Crystals of space group P3m1 that contain nitrogen: density and lattice parameter a

For this exercise I calculated the density and lattice parameter a of 16 crystals of space group P3m1 that contain nitrogen with PBE+D3(BJ), running Quantum ESPRESSO 7.5, and collected the results in the table below. Unlike the other columns, the mean atomic mass needs no calculation beyond the formula.

| crystal | density (g/cm³) | mean atomic mass (u) | a (Å) |
|---|---|---|---|
| In2B2PN3 | 5.1 | 40.5 | 2.700 |
| BaSiN2 | 5.1 | 48.4 | 3.302 |
| AlGa2B3N6 | 3.9 | 23.6 | 2.636 |
| GaSbN2 | 5.8 | 54.9 | 3.250 |
| Ga2B2PN3 | 4.2 | 29.3 | 2.631 |
| Al2B2SbN3 | 4.5 | 29.9 | 2.836 |
| Al2As3P4N3 | 2.3 | 37.1 | 3.182 |
| GaB3P2N2 | 3.5 | 24.0 | 2.579 |
| Al2B4PN5 | 2.7 | 16.5 | 2.566 |
| Al2B4SbN5 | 3.5 | 24.1 | 2.652 |
| CdSiSbN | 5.5 | 69.1 | 3.854 |
| Al2B4As3N3 | 2.9 | 30.3 | 2.804 |
| Al3B5N8 | 2.6 | 15.4 | 2.619 |
| Al2PN | 2.8 | 24.7 | 3.454 |
| SiPbN2 | 7.3 | 65.8 | 3.123 |
| Zn2NCl | 4.6 | 45.1 | 3.437 |

I see a tendency for mean atomic mass and lattice parameter a to go up together, with some exceptions. Among the exceptions I count In2B2PN3 and Al2PN. Here the crystal with the higher mean atomic mass, In2B2PN3 (40.5 u against 24.7 u), has the smaller lattice parameter a (2.700 Å against 3.454 Å).